## Calculated minimum direct gaps of crystals of four elements

For 15 crystals of four elements, the minimum direct gaps were calculated with VASP at the r2SCAN level and are given in the table. The calculations used crystal structures relaxed with PBE. The mean atomic mass depends only on the formula and is therefore not a calculated result. These results do not indicate whether every listed crystal can be made. Some of the crystals exist only on paper.

```
crystal              minimum direct gap (eV)  mean atomic mass (u)
BaMgC2O6 (R-3m)                          4.8                 28.17
Sc2AlGaO6 (R3)                           5.2                 28.26
SrLi2Nb2O7 (I4/mmm)                      2.5                 33.28
AlGaCu2O4 (P-3m1)                        2.4                 35.97
ZrTiGe2O6 (P4mm)                         3.2                 38.03
Li2TiPbO4 (I-4m2)                        1.6                 41.62
La2MgTiO6 (R-3)                          3.7                 44.60
Sr2ScTaO6 (P4/mmm)                       1.9                 49.71
Ba2SrZr3O9 (Pmm2)                        4.0                 52.00
KScHf2O6 (P4/mmm)                        2.4                 53.70
Zn5TeSe2S2 (I-4m2)                       1.5                 67.66
Ge4Te2SeS (P2/m)                         0.3                 82.09
Ca2In2SbAs (P4mm)                        0.2                 84.41
BiSb3Te3Se3 (Cm)                         0.2                119.40
Pb6TeSe3S2 (Cm)                          1.1                139.32
```

A higher mean atomic mass usually goes together with a smaller minimum direct gap in this table. This does not hold for Ba2SrZr3O9 and AlGaCu2O4: Ba2SrZr3O9 has the higher mean atomic mass of the two, 52.00 u compared with 35.97 u, while its minimum direct gap of 4.0 eV is larger than the 2.4 eV of AlGaCu2O4. Of the crystals in the table, 10 contain oxygen. Their mean minimum direct gap is 3.2 eV, while that of the others is 0.7 eV.